The table that follows gathers 10 crystals that contain strontium together with their effective hole masses. The values are not measured but calculated, with PBE as implemented in FLEUR. The column of mean atomic masses stands apart from the others: its values follow from the composition alone.

```
crystal     structure  hole mass (mₑ)  mean atomic mass (u)
Sr2SO            R-3m            0.64                  55.8
SrMgBr4        P4/mmm            0.83                  71.9
Ba3SrO4         Pm-3m            0.97                  70.5
SrF2             Pnma            2.31                  41.9
SrSnO3           Pnma            2.06                  50.9
Sr4Se3S         Pm-3m            0.45                  77.4
BaSrHf2O6       Fm-3m            1.31                  67.8
SrCaSnPbO6         Cm            1.82                  55.0
SrCaTeS           R3m            0.42                  71.8
Sr3SiSe          P3m1            0.56                  74.0
```

Of the crystals in the table, SrF2 has the largest effective hole mass, 2.31 mₑ, and SrCaTeS the smallest, 0.42 mₑ. Looking down the table, I see that the crystals with a larger effective hole mass mostly show a lower mean atomic mass. I note an exception in Ba3SrO4 and Sr2SO. Although Ba3SrO4 has a larger effective hole mass (0.97 mₑ) than Sr2SO (0.64 mₑ), its mean atomic mass of 70.5 u is higher than the 55.8 u found for Sr2SO. Likewise, Sr3SiSe has a larger effective hole mass than SrCaTeS, at 0.56 mₑ against 0.42 mₑ, while its mean atomic mass of 74.0 u is nonetheless higher than the value of 71.8 u for SrCaTeS. If I take only the 3 crystals that contain sulfur, the mean effective hole mass comes to 0.50 mₑ. The remaining crystals give a mean of 1.41 mₑ.